### Elastic constant C12, elastic constant C11, Poisson's ratio and density of states near the Fermi level of crystals that contain zinc

Calculated with PBEsol in VASP 6.6.1: elastic constant C12, elastic constant C11, Poisson's ratio and density of states near the Fermi level of 9 crystals that contain zinc.

```
crystal,structure,C12 (GPa),C11 (GPa),Poisson's ratio,DOS within 0.2 eV of the Fermi level (states/eV per atom)
Na2ZnGe,F-43m,23.6,58.7,0.429,0.1
MgZn,P4/mmm,49.5,65.4,0.360,0.3
ZrZnAg2,Heusler,119.8,135.2,0.401,0.4
Zn3Sn,Cu3Au type,53.0,98.7,0.442,0.4
MnZn2Au,P4/mmm,76.5,214.0,0.352,0.5
Li3Zn,Fm-3m,23.8,28.1,0.334,0.5
ZrZn3,Cu3Au type,90.9,146.9,0.295,0.7
Y3Zn2Pd,P4/mmm,57.7,119.5,0.288,0.7
LuZn,CsCl type,58.4,108.7,0.265,0.9
```

LuZn has the highest density of states near the Fermi level in the table, 0.9 states/eV per atom. Na2ZnGe has the lowest, 0.1 states/eV per atom. Sorting by density of states near the Fermi level brings out an inverse trend. A higher density of states near the Fermi level generally means a lower Poisson's ratio. The tendency does not always hold. For Zn3Sn, the density of states near the Fermi level is higher than for MgZn (0.4 states/eV per atom against 0.3 states/eV per atom), and still its Poisson's ratio is higher (0.442 against 0.360).